**Calculated band gaps of crystals that contain boron**

Take 10 crystals that contain boron. Their band gaps, as listed below, were obtained from optB88-vdW calculations in CP2K. The structures were relaxed beforehand. That was done with PBE. The mean atomic mass is the exception among the columns. It follows from the formula alone.

```
crystal            band gap (eV)  mean atomic mass (u)
YB6 (Pm-3m)                0.000                  22.0
LiAgSi2B2 (P-3m1)          0.000                  32.1
FeNiB2 (Pmn2_1)            0.000                  34.0
LiAgGe2B2 (P-3m1)          0.000                  46.9
LiAgB2C2 (P-3m1)           0.000                  26.7
B2PN (R3m)                 0.572                  16.7
Al4InBN6 (P3m1)            1.368                  26.5
YAl2BN4 (Pm)               1.992                  26.2
B6P (R-3m)                 2.518                  13.7
ScAl4BN6 (P3m1)            2.627                  20.6
```

The mean atomic mass of LiAgB2C2 is 26.7 u. That of Al4InBN6 is 26.5 u, nearly the same. But their band gap values, 0.000 eV and 1.368 eV, are clearly apart. Now compare the mean atomic mass with the band gap. Crystals whose mean atomic mass is higher mostly have a smaller band gap. This is a tendency, not a strict rule. Compare Al4InBN6 with YB6. The mean atomic mass is 26.5 u for Al4InBN6 and 22.0 u for YB6. The band gap is 1.368 eV for Al4InBN6 and 0.000 eV for YB6. So here the trend breaks, since the band gap of Al4InBN6 is larger. Group the crystals. The 3 that contain aluminium have a mean band gap of 1.996 eV. The remaining ones have a mean of 0.441 eV.

These numbers do not show which crystals can actually be made. A few of them exist only on paper.